### Maximum zone-centre phonon frequency without LO shift, density and lattice parameter a of crystals with the half-Heusler structure

PBEsol calculations in CP2K 2026.2 supplied the maximum zone-centre phonon frequency without LO shift, density and lattice parameter a of the 9 crystals with the half-Heusler structure in the following table.

```
crystal	max. phonon at Γ, no LO shift (cm⁻¹)	density (g/cm³)	a (Å)
InAuSn	119	9.725	6.650
MnPtSb	177	10.356	6.201
NbRuSb	231	8.893	6.178
ZrNiSn	228	7.788	6.119
HfNiSn	228	10.499	6.084
TiCoBi	235	9.696	6.003
HfRuSi	239	9.488	5.994
RuSiGe	230	6.883	5.796
TiNiGe	287	6.719	5.616
```

On the whole, the maximum zone-centre phonon frequency without LO shift is lower where the lattice parameter a is larger. A departure from this is found for NbRuSb and HfNiSn. Although the lattice parameter a of NbRuSb is larger (6.178 Å versus 6.084 Å), its maximum zone-centre phonon frequency without LO shift is higher (231 cm⁻¹ versus 228 cm⁻¹). Dividing the table by whether the crystals contain nickel gives a mean maximum zone-centre phonon frequency without LO shift of 248 cm⁻¹ for the 3 that do and 205 cm⁻¹ for those that do not.